Elastic constant C11, elastic constant C44 and Debye temperature across crystals of space group Pm-3

Calculations with MACE-MPA-0 in MACE 0.3.16 supplied the elastic constant C11, elastic constant C44 and Debye temperature for the 10 crystals of space group Pm-3 listed here.

```
crystal  C11 (GPa)  C44 (GPa)  elastic Debye temperature (K)
Cr6SiAs     401.33     116.25                         594.45
AlGaW6      542.37     110.03                         389.60
CoCuW6      443.37      85.09                         338.31
Nb6SiAs     343.67      75.77                         432.31
V6NiSi      272.02      71.78                         487.51
Nb6InSn     204.04      62.28                         332.98
Nb6GaPb     220.58      58.23                         323.58
CoPtMo6     436.86      57.15                         355.26
PtIrMo6     441.53      55.47                         321.52
Hf6GaPb     162.93      39.48                         224.07
```

As a rule, though not without exceptions, the elastic constant C44 rises with the Debye temperature. The trend fails for V6NiSi against AlGaW6: V6NiSi leads in Debye temperature (487.51 K against 389.60 K), but its elastic constant C44 is lower (71.78 GPa against 110.03 GPa). The spread in Debye temperature is bounded by Hf6GaPb, at 224.07 K, and Cr6SiAs, at 594.45 K.